Calculated effective electron mass and effective hole mass for crystals that contain indium

This covers 7 crystals that contain indium. For each one the table gives effective electron mass and effective hole mass, calculated with PBE in VASP.

```
crystal          electron mass (mₑ)  hole mass (mₑ)
YGaIn2O6 (R3)                 0.262             1.9
ScAlIn2N4 (C2)                0.190             0.7
ScGaInN3 (C2/c)               0.179             0.9
YAlInN3 (I4mm)                0.125             0.3
Ga3In2P5 (R3m)                0.070             0.2
Al3In2As5 (R3m)               0.048             0.1
Ga2In2AsP3 (Pm)               0.046             0.1
```

For effective electron mass, YGaIn2O6 is at the top with 0.262 mₑ. Ga2In2AsP3 is at the bottom with 0.046 mₑ. Effective electron mass and effective hole mass tend to go together. Where the effective electron mass is larger, the effective hole mass is usually larger too. ScAlIn2N4 and ScGaInN3 go against this. ScAlIn2N4 has the larger effective electron mass of the two (0.190 mₑ against 0.179 mₑ), but its effective hole mass is smaller: 0.7 mₑ against 0.9 mₑ.